## Band gap and effective electron mass computed for crystals that contain selenium

Calculations with PBE in GPAW give the band gap and effective electron mass of the 6 crystals that contain selenium shown in the table. Before the calculations, each structure was relaxed using rev-vdW-DF2.

| crystal | structure | band gap (eV) | electron mass (mₑ) |
|---|---|---|---|
| W2Mo2Te7Se | P3m1 | 0.498 | 0.59 |
| B2SeC | P3m1 | 0.573 | 0.85 |
| Mo4Te2SeS5 | Cm | 0.626 | 0.70 |
| GePSe3 | C2/m | 0.653 | 0.20 |
| MoTeSe | P6_3mc | 0.662 | 0.55 |
| Ge3SnSe4 | Cc | 0.687 | 0.21 |

Reading down the band gap column, the largest value is that of Ge3SnSe4, 0.687 eV, and the smallest value is that of W2Mo2Te7Se, 0.498 eV. The band gap and the effective electron mass tend to run in opposite directions: where the band gap is larger, the effective electron mass is usually smaller. Compare B2SeC and W2Mo2Te7Se: the band gap is 0.573 eV for B2SeC and 0.498 eV for W2Mo2Te7Se, so B2SeC has the larger band gap. Its effective electron mass, however, is larger: 0.85 mₑ against 0.59 mₑ. It is known that PBE usually gives band gaps smaller than those measured.